This report covers 17 point defects in crystals that contain gallium. Their outward shift of the neighbours and maximum gap near the Fermi level were obtained from r2SCAN calculations carried out in VASP and are given in the following table.

```
crystal       crystal structure                                                     defect  mean outward shift of neighbours (Å)  max. gap near the Fermi level (eV)
MgScGaO4                    R3m                               Sc vacancy, cell of 27 atoms                                  0.25                                 2.6
Al2GaInN4                   I-4                        In-on-Ga antisite, cell of 32 atoms                                  0.14                                 2.5
AlGa2InP4                  Amm2                        In-on-Al antisite, cell of 32 atoms                                  0.14                                 1.6
Al3Ga2In2Sb7                R3m          In-on-Al antisite (site 3 of 3), cell of 42 atoms                                  0.12                                 0.4
Li3AlGa2O6                 C2/m          Ga-on-Li antisite (site 2 of 2), cell of 36 atoms                                  0.11                                 3.5
Al2Ga3As4P                  R3m  P-on-Al antisite (next to 1 As and 3 P), cell of 30 atoms                                  0.05                                 0.5
Ga2NiS4                       –                        Ni vacancy, sheet, cell of 27 atoms                                  0.01                                 0.5
AlGa4As5                    R3m          Al-on-Ga antisite (site 3 of 4), cell of 40 atoms                                  0.00                                 1.2
ScGaN2                     Imma        N vacancy (next to 3 Ga and 3 Sc), cell of 31 atoms                                 −0.01                                 0.2
Ga3InN4                    P3m1                  N vacancy (site 2 of 4), cell of 31 atoms                                 −0.04                                 1.3
Al3Ga2In3N8                P3m1                  N vacancy (site 6 of 8), cell of 47 atoms                                 −0.06                                 0.9
ZnGaPS                      R3m                          P-on-S antisite, cell of 28 atoms                                 −0.06                                 2.2
GaCuS2                    I-42d                               Cu vacancy, cell of 31 atoms                                 −0.07                                 1.6
Al2GaAs3                   P3m1                 Al vacancy (site 2 of 2), cell of 23 atoms                                 −0.09                                 1.2
LiGaS2                   Pna2_1                  S vacancy (site 1 of 2), cell of 31 atoms                                 −0.11                                 2.9
Al2GaInO6                    R3                        Ga-on-In antisite, cell of 40 atoms                                 −0.11                                 4.0
GaBP2                      P3m1           B-on-Ga antisite (site 1 of 2), cell of 32 atoms                                 −0.23                                 0.6
```

For these crystals, maximum gap near the Fermi level and outward shift of the neighbours appear to vary independently of each other.